For 12 films with (100) faces, the table gives the surface energy and mean nearest-neighbour distance as calculated with MACE-MPA-0 in MACE 0.3.16.

```
crystal         crystal structure    film  surface energy (J/m²)  mean nearest-neighbour distance (Å)
SrPd2Ge2(100)              I4/mmm   6.5 Å                    0.8                                 2.65
CaMn2Ge2(100)              I4/mmm   7.9 Å                    1.2                                 2.54
Pt3Te2Se4(100)               C2/m  10.1 Å                    0.6                                 2.53
ZrTiSi3Ge(100)                 C2   4.3 Å                    1.3                                 2.52
InCo2Sb(100)                 C2/m  12.1 Å                    1.1                                 2.52
Al2GaAs3(100)                Imm2   8.0 Å                    0.6                                 2.46
Ga5As3P2(100)                Imm2   5.9 Å                    0.6                                 2.37
AlGa2P3(100)                I-4m2   7.7 Å                    0.7                                 2.34
ThCo2Si2(100)              I4/mmm   4.0 Å                    1.7                                 2.31
PbO2(100)                    Pbcn   7.6 Å                    0.8                                 2.14
NaCuO2(100)                  C2/m   8.6 Å                    0.3                                 1.98
SiC(100)                     Pmma   9.0 Å                    1.5                                 1.77
```

The mean nearest-neighbour distance ranges from 1.77 Å for SiC(100) to 2.65 Å for SrPd2Ge2(100). Between mean nearest-neighbour distance and surface energy, the values in the table reveal no clear connection. AlGa2P3(100) and ThCo2Si2(100) have nearly the same mean nearest-neighbour distance, 2.34 Å and 2.31 Å, but clearly different surface energy: 0.7 J/m² against 1.7 J/m².